Listed below are the calculated density of states near the Fermi level and maximum atomic spin moment of 8 point defects in crystals that contain manganese. All values come from LDA calculations carried out in SIESTA 5.4.2. All calculations use crystal structures that had previously been relaxed with r2SCAN.

| crystal | crystal structure | defect | DOS within 0.4 eV of the Fermi level (states/eV per atom) | max. spin moment of an atom (μB) |
|---|---|---|---|---|
| Sc2MnPt9 | P4/mmm | Mn-on-Pt antisite (site 1 of 4), cell of 24 atoms | 0.70 | 3.69 |
| MnFeCo3Ni3 | P4mm | 16.7% Pd | 1.35 | 2.72 |
| MnB2 | P6/mmm | Cu-doped, cell of 24 atoms | 0.36 | 2.41 |
| MnFe2Ni9 | Cmmm | 11.1% Ag | 0.86 | 3.47 |
| MnAlGe | P4/nmm | 12.5% Si | 0.59 | 2.09 |
| MnAl2FeRh4 | P4/mmm | Co-doped, cell of 32 atoms | 0.70 | 3.67 |
| MnPt3 | Cu3Au type | Al-doped, cell of 32 atoms | 0.82 | 3.77 |
| Ti3Mn8Al | P3m1 | Mn vacancy (site 1 of 4), cell of 35 atoms | 1.18 | 1.04 |

There is no clear tendency linking the maximum atomic spin moment to the density of states near the Fermi level here. The maximum atomic spin moment ranges from 1.04 μB for the Mn vacancy in Ti3Mn8Al to 3.77 μB for Al-doped MnPt3.